**Maximum zone-centre phonon frequency without LO shift, minimum optical phonon frequency, mean nearest-neighbour distance and density of states near the Fermi level in a set of crystals of four elements**

The table below lists the maximum zone-centre phonon frequency without LO shift, minimum optical phonon frequency, mean nearest-neighbour distance and density of states near the Fermi level of 11 crystals of four elements, all calculated with PBEsol in the unnamed code.

```
crystal     structure  max. phonon at Γ, no LO shift (cm⁻¹)  min. optical phonon at Γ (cm⁻¹)  mean nearest-neighbour distance (Å)  DOS within 0.2 eV of the Fermi level (states/eV per atom)
TiAl5WMo       P4/mmm                                   351                            114.6                                 2.74                                                        0.7
InNi4Sn2Sb     I4/mmm                                   206                           -127.5                                 2.58                                                        0.6
PtIrWMo          Pmmm                                   190                             94.3                                 2.72                                                        0.6
VTl2CS          P-6m2                                   471                             34.7                                 2.45                                                        0.6
Zr2TiPdSi4         Pm                                   418                             82.2                                 2.52                                                        0.6
HfNb3CN3        Pm-3m                                   564                            132.4                                 2.21                                                        0.5
InNiAu2Sn2       Immm                                   184                             43.3                                 2.74                                                        0.4
InAu4Sn2Sb     I4/mmm                                   144                             21.1                                 2.80                                                        0.4
GaAuPd2Sn        P3m1                                   217                             51.2                                 2.60                                                        0.4
TaMoCN            R3m                                   728                            147.3                                 2.13                                                        0.4
Ca2TiNbO6      P4/mmm                                   721                            -62.6                                 2.09                                                        0.2
```

In general, the maximum zone-centre phonon frequency without LO shift goes down as the mean nearest-neighbour distance goes up, although not in every case. This does not hold for TiAl5WMo and InNi4Sn2Sb, though: the mean nearest-neighbour distance of TiAl5WMo is larger (2.74 Å compared with 2.58 Å), yet its maximum zone-centre phonon frequency without LO shift is higher than that of InNi4Sn2Sb (351 cm⁻¹ compared with 206 cm⁻¹). Of all the crystals in the table, InAu4Sn2Sb has the largest mean nearest-neighbour distance (2.80 Å) and Ca2TiNbO6 the smallest (2.09 Å).

Negative entries in this phonon table are imaginary frequencies written with a minus sign. They show that the structure isn't stable as it is.